Table of Debye temperature and effective hole mass for crystals of space group P4/mmm

Calculations with PBE in VASP 6.6.1 gave the Debye temperature and effective hole mass shown below for 7 crystals of space group P4/mmm. The mean atomic mass is not a calculated result. It follows from the chemical formula.

```
crystal    elastic Debye temperature (K)  hole mass (mₑ)  mean atomic mass (u)
Mg2TeSe                            320.9             0.3                 63.80
ScAlN2                             968.0             0.3                 24.99
Ba2TaGaO6                          483.4             1.4                 62.13
SnPb3Te4                           184.1             0.1                156.34
ScH2F                              518.3             0.7                 16.49
Na2BrF                             274.3             1.6                 36.22
Cs2IBr                             106.9             1.3                118.16
```

ScAlN2 has the highest Debye temperature in the table, 968.0 K, and Cs2IBr the lowest, 106.9 K. As a rule, the Debye temperature is lower for the crystals whose mean atomic mass is higher. Compare Mg2TeSe and Na2BrF. The mean atomic mass is 63.80 u for Mg2TeSe and 36.22 u for Na2BrF, and the Debye temperature is 320.9 K for Mg2TeSe and 274.3 K for Na2BrF. The crystal with the higher mean atomic mass thus has the higher Debye temperature, against the tendency.